### Computed effective electron mass, band gap, formation energy and effective hole mass for crystals of space group Imma

The effective electron mass, band gap, formation energy and effective hole mass of 7 crystals of space group Imma were computed with PBEsol. VASP 6.6.1 was used for all runs, and the table shows the results.

| crystal | electron mass (mₑ) | band gap (eV) | formation energy (eV/atom) | hole mass (mₑ) |
|---|---|---|---|---|
| BaHfTi2O7 | 1.02 | 2.56 | −3.1647 | 0.670 |
| BaLiCuO2 | 0.49 | 2.07 | −1.7157 | 0.875 |
| CsPbIBr2 | 0.20 | 1.29 | −1.3203 | 0.129 |
| YAlS3 | 0.82 | 1.16 | −1.5002 | 0.592 |
| CaTa2SnO7 | 0.79 | 1.01 | −2.7213 | 0.880 |
| Mg4TeSeS2 | 0.27 | 0.74 | −1.2006 | 0.326 |
| PtSnS4 | 0.44 | 0.65 | −0.4471 | 0.633 |

The effective electron mass and the formation energy tend to move in opposite directions. A larger effective electron mass usually comes with a lower formation energy. Compare PtSnS4 with CsPbIBr2. The effective electron mass is 0.44 mₑ for PtSnS4 and 0.20 mₑ for CsPbIBr2. The formation energy is −0.4471 eV/atom for PtSnS4 and −1.3203 eV/atom for CsPbIBr2, so it is higher for the crystal with the larger effective electron mass. The 3 crystals that contain oxygen have a mean effective electron mass of 0.77 mₑ. The others have a mean of 0.43 mₑ.